### On the degree of spin polarisation near the Fermi level and mean nearest-neighbour distance of crystals of space group C2/m

Listed below are the degree of spin polarisation near the Fermi level and mean nearest-neighbour distance of 9 crystals of space group C2/m, each of them calculated at the rev-vdW-DF2 level with VASP.

```json
[
  {"crystal": "CoAuSn4", "degree of spin polarisation (%)": 4, "mean nearest-neighbour distance (Å)": 2.797},
  {"crystal": "LiFeI4", "degree of spin polarisation (%)": 18, "mean nearest-neighbour distance (Å)": 2.767},
  {"crystal": "CoCuTe3", "degree of spin polarisation (%)": 22, "mean nearest-neighbour distance (Å)": 2.581},
  {"crystal": "CrPTe3", "degree of spin polarisation (%)": 3, "mean nearest-neighbour distance (Å)": 2.570},
  {"crystal": "HfVSe4", "degree of spin polarisation (%)": 73, "mean nearest-neighbour distance (Å)": 2.561},
  {"crystal": "FeNiBr4", "degree of spin polarisation (%)": 100, "mean nearest-neighbour distance (Å)": 2.556},
  {"crystal": "FeCuCl4", "degree of spin polarisation (%)": 95, "mean nearest-neighbour distance (Å)": 2.396},
  {"crystal": "MnPSe3", "degree of spin polarisation (%)": 51, "mean nearest-neighbour distance (Å)": 2.323},
  {"crystal": "FeC2S2N2", "degree of spin polarisation (%)": 86, "mean nearest-neighbour distance (Å)": 1.424}
]
```

Looking across the table, the degree of spin polarisation near the Fermi level is mostly lower where the mean nearest-neighbour distance is larger, even if this does not hold for every pair of crystals. The comparison between LiFeI4 and CrPTe3 does not fit this picture. The mean nearest-neighbour distance of LiFeI4 is 2.767 Å, larger than the 2.570 Å of CrPTe3, but the degree of spin polarisation near the Fermi level of LiFeI4 is higher, at 18 % compared with 3 %.